For 7 crystals of space group P-62m I calculated the density of states near the Fermi level, lattice parameter a and density with RPBE, using SIESTA. The results are in the table below.

```
crystal	DOS within 0.2 eV of the Fermi level (states/eV per atom)	a (Å)	density (g/cm³)
Hf2P	0.734	7.173	11.67
TiWSi	0.918	6.966	9.30
Zr2P	0.738	7.237	6.20
TiMoSi	0.972	6.963	6.16
TiCoSi	0.794	6.087	5.61
TiNiSi	0.657	6.171	5.48
Ti2P	0.906	6.690	4.62
```

As a rule, the higher the density, the larger the lattice parameter a, although the trend is not strict. One case against the trend: for TiCoSi the density is 5.61 g/cm³ and the lattice parameter a is 6.087 Å, for Ti2P the density is 4.62 g/cm³ and the lattice parameter a is 6.690 Å. The higher density here comes with the smaller lattice parameter a. I expect the densities here to be slightly low, since RPBE usually gives volumes a little above the measured ones.